We calculated the density and maximum zone-centre phonon frequency without LO shift of 15 crystals that contain bismuth with SevenNet-l3i5 in SevenNet 0.13.0. The results are collected in the table below. The mean atomic mass in the table is not a result of the calculations. It follows directly from the chemical formula.

\begin{tabular}{lrrrr}
\hline
crystal & structure & density (g/cm³) & mean atomic mass (u) & max. phonon at Γ, no LO shift (cm⁻¹) \\
\hline
MgNiBi & half-Heusler & 7.86 & 97.33 & 223.5 \\
In2Ni3Bi2 & C2/m & 9.89 & 117.67 & 195.1 \\
KZr2BiO6 & Amm2 & 5.81 & 52.65 & 721.6 \\
LaScAlBiO6 & I-4 & 7.03 & 51.58 & 703.9 \\
AlBi3O6 & R3 & 8.60 & 74.99 & 579.5 \\
ScMnBi2O6 & R3 & 7.54 & 61.38 & 586.2 \\
Pd3Bi2O2 & R-3m & 9.61 & 109.89 & 395.3 \\
KBiO2 & R-3m & 6.46 & 70.02 & 397.3 \\
NbBiO5 & Cc & 6.69 & 54.55 & 861.4 \\
Ta2PbBi2O9 & I4/mmm & 9.60 & 80.79 & 749.0 \\
In2BiSe4 & P4/nnc & 5.53 & 107.79 & 222.7 \\
TiAl2Bi3O9 & P4/mmm & 8.51 & 58.18 & 697.3 \\
MgBi2 & P6/mmm & 8.00 & 147.42 & 43.0 \\
Li2BiAsF12 & P-1 & 3.93 & 32.86 & 652.6 \\
Bi3Sb5 & Cm & 7.53 & 154.47 & 141.9 \\
\hline
\end{tabular}

Of all crystals in the table, NbBiO5 has the highest maximum zone-centre phonon frequency without LO shift and MgBi2 the lowest. As a rule of thumb for this table, the higher the maximum zone-centre phonon frequency without LO shift, the lower the mean atomic mass. Not every pair of crystals follows it. Ta2PbBi2O9 and Li2BiAsF12 do not follow this tendency. Ta2PbBi2O9 has the higher maximum zone-centre phonon frequency without LO shift (749.0 cm⁻¹ against 652.6 cm⁻¹), but its mean atomic mass is higher (80.79 u against 32.86 u).